# Maximum zone-centre phonon frequency without LO shift, volume per atom and minimum optical phonon frequency in a set of crystals that contain gold

For 19 crystals that contain gold, the maximum zone-centre phonon frequency without LO shift, volume per atom and minimum optical phonon frequency were calculated with PET-MAD-S 1.6 using UPET 0.3.1, and the results are collected in the table below. The mean atomic mass is not a calculated result but follows directly from the chemical formula.

<table>
<tr><th>crystal</th><th>structure</th><th>max. phonon at Γ, no LO shift (cm⁻¹)</th><th>mean atomic mass (u)</th><th>volume per atom (Å³)</th><th>min. optical phonon at Γ (cm⁻¹)</th></tr>
<tr><td>InAuN2</td><td>R-3m</td><td>377.0</td><td>85.0</td><td>12.6</td><td>-310</td></tr>
<tr><td>GaIn2AuP4</td><td>Pmm2</td><td>339.3</td><td>77.5</td><td>23.1</td><td>59</td></tr>
<tr><td>InAuS3</td><td>C2/c</td><td>333.5</td><td>81.6</td><td>22.2</td><td>37</td></tr>
<tr><td>Lu6AuHg</td><td>Pm-3</td><td>167.6</td><td>180.9</td><td>24.5</td><td>22</td></tr>
<tr><td>CaAu2SiS4</td><td>I222</td><td>496.6</td><td>73.8</td><td>23.5</td><td>33</td></tr>
<tr><td>AuSn2Bi</td><td>P-3m1</td><td>130.0</td><td>160.8</td><td>27.5</td><td>34</td></tr>
<tr><td>Li2AuSb</td><td>F-43m</td><td>303.3</td><td>83.2</td><td>17.5</td><td>86</td></tr>
<tr><td>ZnAu2SiS4</td><td>I-42m</td><td>482.6</td><td>77.0</td><td>20.3</td><td>-70</td></tr>
<tr><td>Au4NF</td><td>I-4m2</td><td>459.1</td><td>136.8</td><td>17.0</td><td>-65</td></tr>
<tr><td>ZnCuAu</td><td>Imma</td><td>328.8</td><td>108.6</td><td>15.5</td><td>-61</td></tr>
<tr><td>Na4Au2SbAs</td><td>Amm2</td><td>211.4</td><td>85.3</td><td>24.3</td><td>46</td></tr>
<tr><td>GaAuS2</td><td>I-42d</td><td>352.6</td><td>82.7</td><td>21.1</td><td>-51</td></tr>
<tr><td>SrAuSi3</td><td>I4mm</td><td>359.4</td><td>73.8</td><td>19.4</td><td>100</td></tr>
<tr><td>AuB3As3</td><td>Pm</td><td>986.8</td><td>64.9</td><td>18.4</td><td>-100</td></tr>
<tr><td>BaLaAuSi3</td><td>Amm2</td><td>435.6</td><td>92.9</td><td>24.1</td><td>40</td></tr>
<tr><td>AuSn2</td><td>fluorite</td><td>111.5</td><td>144.8</td><td>25.5</td><td>109</td></tr>
<tr><td>Al3Ga3Au2Ir2</td><td>Pm</td><td>350.0</td><td>106.8</td><td>16.5</td><td>58</td></tr>
<tr><td>CuAu2Sn</td><td>P2_1/m</td><td>175.2</td><td>144.0</td><td>17.8</td><td>42</td></tr>
<tr><td>ScInAu2F6</td><td>Fm-3m</td><td>470.9</td><td>66.8</td><td>15.0</td><td>-55</td></tr>
</table>

In terms of maximum zone-centre phonon frequency without LO shift, AuB3As3 (986.8 cm⁻¹) and AuSn2 (111.5 cm⁻¹) mark the two ends of the range. There is a general tendency for the maximum zone-centre phonon frequency without LO shift to be lower where the mean atomic mass is higher, although the pattern is not strict. An exception is Au4NF compared with InAuS3: although the mean atomic mass of Au4NF is higher (136.8 u against 81.6 u), its maximum zone-centre phonon frequency without LO shift is higher (459.1 cm⁻¹ against 333.5 cm⁻¹). By convention, imaginary phonon frequencies are reported here as negative numbers. Their presence indicates that the structure is unstable in the form considered.